**Crystals of space group Cm and their calculated mean nearest-neighbour distance and density**

PET-MAD-S 1.6 calculations with UPET 0.3.1 were performed for 8 crystals of space group Cm, and the resulting mean nearest-neighbour distance and density are given in the table. Mean atomic masses were obtained from the formulae rather than from the calculations.

| crystal | mean nearest-neighbour distance (Å) | mean atomic mass (u) | density (g/cm³) |
|---|---|---|---|
| WMoBiP3 | 2.419 | 97 | 9.4 |
| In2SbAs | 2.691 | 107 | 5.6 |
| ZnBe2CdTe3Se | 2.430 | 82 | 5.4 |
| ZnCd2TeS2 | 2.500 | 80 | 5.1 |
| AlGa | 2.808 | 48 | 4.9 |
| In6AsP5 | 2.561 | 77 | 4.9 |
| TiNbO4 | 1.898 | 34 | 4.5 |
| Al5Sb2As3 | 2.509 | 60 | 3.9 |

In most cases, the density is higher where the mean atomic mass is higher. One counterexample is found in In2SbAs, whose mean atomic mass is higher than that of WMoBiP3 (107 u against 97 u) while its density is lower (5.6 g/cm³ against 9.4 g/cm³). Although the atoms of In2SbAs are heavier than those of WMoBiP3, a lower density is obtained for In2SbAs, because they take up more room (31.51 Å³ against 17.06 Å³ per atom). Among the crystals listed, WMoBiP3 exhibits the highest density, at 9.4 g/cm³, while Al5Sb2As3 exhibits the lowest, at 3.9 g/cm³.

Whether all of these crystals can be synthesised is not established by calculations of this kind, and some are known only in theory.